We used Quantum ESPRESSO 7.5 with PBE to calculate the density, volume per atom and band gap of 19 crystals of space group Cm. The table shows what came out.

<table>
<tr><th>crystal</th><th>density (g/cm³)</th><th>volume per atom (Å³)</th><th>band gap (eV)</th></tr>
<tr><td>Ta2NbCN2</td><td>11.6</td><td>11.8</td><td>0.000</td></tr>
<tr><td>Pd3Rh3Bi5Sb</td><td>11.2</td><td>22.2</td><td>0.000</td></tr>
<tr><td>YZrHfTi</td><td>7.2</td><td>23.6</td><td>0.000</td></tr>
<tr><td>AlGaIn4N6</td><td>6.2</td><td>14.2</td><td>0.306</td></tr>
<tr><td>Cd3Te2S</td><td>5.3</td><td>32.7</td><td>0.220</td></tr>
<tr><td>Ga5InSb3As3</td><td>5.3</td><td>27.7</td><td>0.000</td></tr>
<tr><td>Ga2In3As5</td><td>5.2</td><td>27.2</td><td>0.000</td></tr>
<tr><td>AlIn5Sb6</td><td>5.2</td><td>35.3</td><td>0.000</td></tr>
<tr><td>In3SbAsP</td><td>5.2</td><td>30.5</td><td>0.000</td></tr>
<tr><td>Zn2SiSnO6</td><td>5.0</td><td>12.4</td><td>1.920</td></tr>
<tr><td>YScAlGaN4</td><td>4.9</td><td>12.0</td><td>1.472</td></tr>
<tr><td>Mg2CuGeO4</td><td>4.8</td><td>10.7</td><td>0.000</td></tr>
<tr><td>Al2InSbAs2</td><td>4.4</td><td>27.5</td><td>0.583</td></tr>
<tr><td>Ga4P3N</td><td>4.4</td><td>18.4</td><td>0.000</td></tr>
<tr><td>ZrTi3O8</td><td>3.9</td><td>12.9</td><td>2.901</td></tr>
<tr><td>Al4Sb3P</td><td>3.8</td><td>27.5</td><td>0.653</td></tr>
<tr><td>Sc3AlO6</td><td>3.7</td><td>11.5</td><td>3.738</td></tr>
<tr><td>AlB3N4</td><td>3.4</td><td>7.1</td><td>4.574</td></tr>
<tr><td>AlB2N3</td><td>2.8</td><td>8.8</td><td>2.770</td></tr>
</table>

Crystals with a larger band gap mostly have a lower density. This does not hold for AlGaIn4N6 and Mg2CuGeO4, though: the band gap of AlGaIn4N6 is larger (0.306 eV compared with 0.000 eV), yet its density is higher than that of Mg2CuGeO4 (6.2 g/cm³ compared with 4.8 g/cm³). The highest density we found belongs to Ta2NbCN2, at 11.6 g/cm³. The lowest belongs to AlB2N3, at 2.8 g/cm³. With PBE, calculated band gaps tend to come out smaller than the measured values.